Listed below are 8 sheets that contain oxygen together with their minimum direct gap, energy above the bulk and layer spacing, as calculated in CP2K 2026.2 at the PBE+D3 level.

| crystal | form | minimum direct gap (eV) | energy above the bulk (J/m²) | layer spacing (Å) |
|---|---|---|---|---|
| AlClO | 2 layers | 6.058 | 0.2 | 7.86 |
| AlHO2 | 3 layers | 4.910 | 1.2 | 5.98 |
| PbO | 2 layers | 2.508 | 0.3 | 6.09 |
| SnO | 4 layers | 1.832 | 0.4 | 4.86 |
| ZnSn3O4 | 2 layers | 1.804 | 0.4 | 4.79 |
| Ge2CO2 | 2 layers | 1.555 | 0.4 | 6.32 |
| ZnSn2O3 | 2 layers | 1.292 | 0.2 | 4.10 |
| Bi2S2O | 2 layers | 0.738 | 0.7 | 14.04 |

The largest minimum direct gap in the table belongs to AlClO, at 6.058 eV, and the smallest to Bi2S2O, at 0.738 eV. Sorting the crystals by energy above the bulk does not bring any clear order to the minimum direct gap.